For 10 barium-doped crystals, we calculated the gap between filled and empty levels, change in volume per atom and distance to the site's neighbours with r2SCAN in VASP 6.6.1, and the results are gathered in the table below.

| crystal | crystal structure | defect | gap between filled and empty levels (eV) | change in volume (%) | mean distance to neighbours (Å) |
|---|---|---|---|---|---|
| SrAu2O4 | I4_1/a | Ba-doped, cell of 28 atoms | 1.757 | 2.236 | 2.7302 |
| CaWO4 | I4_1/a | Ba-doped, cell of 24 atoms | 4.615 | 7.033 | 2.6491 |
| KMgH3 | cubic perovskite | Ba-doped, cell of 40 atoms | 0.000 | 3.421 | 2.7798 |
| SrCl2 | fluorite | Ba-doped, cell of 24 atoms | 5.875 | 1.867 | 3.1258 |
| KNiPS4 | P4_2/mnm | Ba-doped, cell of 28 atoms | 0.000 | -0.756 | 3.3088 |
| SrCd2As2 | P-3m1 | Ba-doped, cell of 30 atoms | 0.655 | 1.202 | 3.2633 |
| KCuH3 | I4/mcm | Ba-doped, cell of 40 atoms | 0.000 | 0.984 | 2.7549 |
| Rb2PdCl6 | Fm-3m | Ba-doped, cell of 36 atoms | 0.000 | -2.201 | 3.3891 |
| Mg2C3 | Pnnm | Ba-doped, cell of 30 atoms | 1.637 | 6.432 | 2.7074 |
| K4ZnAsP | R3m | Ba-doped, cell of 28 atoms | 0.000 | 0.029 | 3.7288 |

There is a general tendency for the gap between filled and empty levels to be larger in crystals whose change in volume per atom is larger. Compare Ba-doped KMgH3 with Ba-doped SrCd2As2. Although the change in volume per atom of Ba-doped KMgH3 (3.421 %) is larger than that of Ba-doped SrCd2As2 (1.202 %), the gap between filled and empty levels of Ba-doped KMgH3 (0.000 eV) is smaller than that of Ba-doped SrCd2As2 (0.655 eV). Likewise, Ba-doped Mg2C3 and Ba-doped SrCl2 do not follow the tendency. With 6.432 %, the change in volume per atom of Ba-doped Mg2C3 is larger than the 1.867 % of Ba-doped SrCl2, but its gap between filled and empty levels of 1.637 eV is smaller than the 5.875 eV found for Ba-doped SrCl2. Averaged over the 4 crystals that contain potassium, the gap between filled and empty levels is 0.000 eV, compared with 2.423 eV for the remaining crystals.